Sheets that contain oxygen: minimum direct gap, ionisation energy and electron affinity

The table lists minimum direct gap, ionisation energy and electron affinity for 7 sheets that contain oxygen, calculated with r2SCAN in VASP. Geometry came from a prior r2SCAN+D3(BJ) relaxation.

```
crystal           form  minimum direct gap (eV)  ionisation energy (eV)  electron affinity (eV)
ZnCdH4O4      2 layers                     2.76                     4.3                     1.5
SnO           3 layers                     2.23                     4.4                     3.8
PbO           2 layers                     3.08                     4.9                     2.1
PtO2      single layer                     2.52                     7.3                     5.3
BiBrO         3 layers                     2.93                     7.4                     4.8
AlClO         2 layers                     7.10                     8.2                     1.3
SnO2          2 layers                     3.35                     8.7                     5.7
```

The table shows a tendency for minimum direct gap to follow ionisation energy. Crystals with a higher ionisation energy mostly have a larger minimum direct gap. An exception: SnO has a higher ionisation energy than ZnCdH4O4 (4.4 eV, 4.3 eV), while its minimum direct gap of 2.23 eV is smaller than the 2.76 eV of ZnCdH4O4. Minimum direct gap is largest for AlClO, at 7.10 eV, and smallest for SnO, at 2.23 eV.